For 14 crystals that contain tin, density of states near the Fermi level and density as calculated with r2SCAN using VASP.

```
crystal,DOS within 0.2 eV of the Fermi level (states/eV per atom),density (g/cm³)
Ge3Sn2 (Cm),0.021,5.5
CuAg3Sn2 (Immm),0.315,8.8
Nb2SnC (P6_3/mmc),0.412,8.3
Si7Sn (P3m1),0.065,3.0
InNi3Pd3Sn (Pmm2),0.662,9.5
TiTaSn2O6 (Pmm2),0.271,7.1
Zr3GeSn2 (Cm),0.385,7.4
SiSn2C (P-4m2),0.071,5.4
InSn3 (Fm-3m),0.571,7.2
Ni3Sn2Sb2 (C2/m),0.389,8.6
Ge2Sn3 (R-3m),0.138,5.5
Li2SnPbO4 (P-6m2),0.138,5.8
Ag2PdSn (Pm),0.358,10.3
Be2GeSnBi4 (I-4),0.043,7.4
```

- Density of states near the Fermi level ranges from 0.021 states/eV per atom for Ge3Sn2 to 0.662 states/eV per atom for InNi3Pd3Sn.
- Density and density of states near the Fermi level tend to rise together in this table.
- For CuAg3Sn2 the density is higher than for InSn3 (8.8 g/cm³, 7.2 g/cm³), but the density of states near the Fermi level is lower (0.315 states/eV per atom, 0.571 states/eV per atom).
- For the 4 crystals that contain germanium, the mean density of states near the Fermi level is 0.147 states/eV per atom, compared with 0.325 states/eV per atom for the rest.

Not all crystals listed here are necessarily possible to make. Some exist only on paper, and calculations like these do not settle the question.